## Computed Poisson's ratio, shear modulus, volume per atom and Debye temperature of crystals of three elements

Below are the Poisson's ratio, shear modulus, volume per atom and Debye temperature of 12 crystals of three elements. All values come from PET-OMat-S calculations run in UPET.

```
crystal   structure  Poisson's ratio  shear modulus (GPa)  volume per atom (Å³)  elastic Debye temperature (K)
Ga2HgSe4        I-4             0.25                18.42                 27.22                            197
SiGeO4        F-43m             0.35                40.99                 19.17                            520
Cu3TeSe          Pm             0.42                11.62                 18.42                            163
LaRhSn3        I4mm             0.37                21.01                 25.61                            187
TiTaC          P3m1             0.30                83.26                 13.55                            406
Lu2NiSi3      P-6m2             0.30                44.91                 17.48                            307
FePtB2       Pmc2_1             0.37                61.16                  9.45                            359
NaZnGe       P4/nmm             0.25                19.88                 21.14                            260
Ac2ZnGe     Heusler             0.29                21.22                 29.54                            172
SrPdPt         Imma             0.32                38.93                 20.58                            235
Al2CoNi      P4/mmm             0.32                66.88                 11.85                            488
Zr2CrB2      P4/mbm             0.23               112.74                 13.12                            583
```

Broadly speaking, the crystals whose volume per atom is larger are the ones whose shear modulus is lower. For Ac2ZnGe against Cu3TeSe it works the other way: the larger volume per atom belongs to Ac2ZnGe (29.54 Å³ against 18.42 Å³), but the shear modulus of Ac2ZnGe is higher (21.22 GPa against 11.62 GPa).